Substitution energy, change in volume per atom and density of states near the Fermi level for a set of point defects in crystals that contain nitrogen

Below are 7 point defects in crystals that contain nitrogen with their substitution energy, change in volume per atom and density of states near the Fermi level, all computed with PBEsol using the unnamed code.

```json
[
  {"crystal": "TiN", "crystal structure": "rock salt", "defect": "Li-doped, cell of 32 atoms", "substitution energy (eV)": 1.757, "change in volume (%)": -0.702, "DOS within 0.4 eV of the Fermi level (states/eV per atom)": 0.386},
  {"crystal": "TaN", "crystal structure": "WC type", "defect": "Mo-doped, cell of 36 atoms", "substitution energy (eV)": 1.486, "change in volume (%)": -0.426, "DOS within 0.4 eV of the Fermi level (states/eV per atom)": 0.084},
  {"crystal": "HfN", "crystal structure": "rock salt", "defect": "Zr-doped, cell of 54 atoms", "substitution energy (eV)": -0.152, "change in volume (%)": 0.113, "DOS within 0.4 eV of the Fermi level (states/eV per atom)": 0.283},
  {"crystal": "ZrHfTi2N4", "crystal structure": "C2/m", "defect": "Mo-doped, cell of 32 atoms", "substitution energy (eV)": 2.813, "change in volume (%)": 0.230, "DOS within 0.4 eV of the Fermi level (states/eV per atom)": 0.380},
  {"crystal": "VMoN2", "crystal structure": "P-3m1", "defect": "C-doped, cell of 36 atoms", "substitution energy (eV)": 1.308, "change in volume (%)": 0.279, "DOS within 0.4 eV of the Fermi level (states/eV per atom)": 0.423},
  {"crystal": "MoN", "crystal structure": "P6_3mc", "defect": "Nb-doped, cell of 32 atoms", "substitution energy (eV)": -1.192, "change in volume (%)": 0.427, "DOS within 0.4 eV of the Fermi level (states/eV per atom)": 0.414},
  {"crystal": "Ti3CN2", "crystal structure": "C2/m", "defect": "F-doped, cell of 36 atoms", "substitution energy (eV)": -0.568, "change in volume (%)": 1.264, "DOS within 0.4 eV of the Fermi level (states/eV per atom)": 0.350}
]
```

The change in volume per atom ranges from −0.702 % for Li-doped TiN to 1.264 % for F-doped Ti3CN2. A higher substitution energy generally goes with a smaller change in volume per atom here, though not in every case. Not every pair fits. Although the substitution energy of Mo-doped ZrHfTi2N4 is higher than that of Mo-doped TaN (2.813 eV, 1.486 eV), its change in volume per atom, 0.230 %, is larger than the −0.426 % of Mo-doped TaN.